## Elastic constant C13, shear modulus and Poisson's ratio of crystals of space group R-3m

Listed here are 17 crystals of space group R-3m together with their elastic constant C13, shear modulus and Poisson's ratio. The values were computed with PET-MAD-S 1.6 in UPET.

| crystal | C13 (GPa) | shear modulus (GPa) | Poisson's ratio |
|---|---|---|---|
| PtSn3S8 | 24 | 29.2 | 0.243 |
| Zr2Hf3N5 | 157 | 130.7 | 0.251 |
| AuPt | 146 | 35.2 | 0.409 |
| MgPbS2 | 42 | 37.2 | 0.255 |
| Ba2AuClO2 | 30 | 13.2 | 0.362 |
| V2GaC | 103 | 103.4 | 0.219 |
| BaCdF4 | 61 | 12.7 | 0.420 |
| InAgO2 | 81 | 27.8 | 0.391 |
| TaVSi2 | 127 | 70.9 | 0.297 |
| Zr2HfTi2N5 | 153 | 142.8 | 0.236 |
| Ca3MgC4N8 | 51 | 26.1 | 0.337 |
| YGaN2 | 94 | 60.1 | 0.353 |
| YAl4N5 | 68 | 153.6 | 0.219 |
| Zr2HfV2N5 | 172 | 137.3 | 0.266 |
| Cs2Rb2PCl | 7 | 5.8 | 0.276 |
| YHf2 | 21 | 43.2 | 0.213 |
| Mg4Al3In | 33 | 27.9 | 0.271 |

As a tendency, the crystals whose shear modulus is higher also show a higher elastic constant C13. An exception is found in YHf2 and BaCdF4: the shear modulus of YHf2 is higher (43.2 GPa against 12.7 GPa), but its elastic constant C13 of 21 GPa is lower than the 61 GPa of BaCdF4. Another exception is found for YAl4N5 and AuPt. Although YAl4N5 has the higher shear modulus (153.6 GPa, against 35.2 GPa for AuPt), its elastic constant C13 of 68 GPa is lower than that of AuPt, which is 146 GPa. Of all entries, Zr2HfV2N5 has the highest elastic constant C13 (172 GPa) and Cs2Rb2PCl the lowest (7 GPa). The 3 crystals that contain zirconium have a mean elastic constant C13 of 161 GPa. The others have a mean of 63 GPa.